**Summary of Young's modulus and elastic constant C33 for crystals that contain tungsten**

This table holds calculated Young's modulus and elastic constant C33 for 13 crystals that contain tungsten, obtained with MACE-MPA-0 in MACE 0.3.16.

```json
[
  {"crystal": "ZrWTe8", "structure": "P422", "Young's modulus (GPa)": 63, "C33 (GPa)": 99},
  {"crystal": "Nb4WSi", "structure": "P4/mcc", "Young's modulus (GPa)": 146, "C33 (GPa)": 221},
  {"crystal": "Fe3Co3PtW", "structure": "P-4m2", "Young's modulus (GPa)": 209, "C33 (GPa)": 273},
  {"crystal": "WSiC2", "structure": "P-4m2", "Young's modulus (GPa)": 187, "C33 (GPa)": 324},
  {"crystal": "TiTaCo9W", "structure": "P4mm", "Young's modulus (GPa)": 304, "C33 (GPa)": 328},
  {"crystal": "TaNbRu3W", "structure": "P4mm", "Young's modulus (GPa)": 193, "C33 (GPa)": 336},
  {"crystal": "Hf3W2N5", "structure": "R-3m", "Young's modulus (GPa)": 256, "C33 (GPa)": 352},
  {"crystal": "HfWN2", "structure": "P-6m2", "Young's modulus (GPa)": 243, "C33 (GPa)": 364},
  {"crystal": "ZrWC2", "structure": "P-6m2", "Young's modulus (GPa)": 363, "C33 (GPa)": 410},
  {"crystal": "Ti3W2Si3", "structure": "P6_3/mcm", "Young's modulus (GPa)": 281, "C33 (GPa)": 456},
  {"crystal": "VCrWN3", "structure": "P3m1", "Young's modulus (GPa)": 333, "C33 (GPa)": 468},
  {"crystal": "ReW3", "structure": "P4_2/mmc", "Young's modulus (GPa)": 262, "C33 (GPa)": 611},
  {"crystal": "TiNbW3N5", "structure": "P3m1", "Young's modulus (GPa)": 474, "C33 (GPa)": 791}
]
```

- Crystals with a higher Young's modulus mostly had a higher elastic constant C33 as well.
- A counterexample was TiTaCo9W compared with HfWN2. Its Young's modulus of 304 GPa exceeded the 243 GPa of HfWN2, but its elastic constant C33 of 328 GPa was lower than the 364 GPa of HfWN2.
- Another pair that did not follow the tendency was ZrWC2 and ReW3. ZrWC2 had the higher Young's modulus (363 GPa versus 262 GPa), but its elastic constant C33 was lower, at 410 GPa against 611 GPa.
- The mean elastic constant C33 was 525 GPa for the 3 crystals that contain titanium, against 346 GPa for the rest.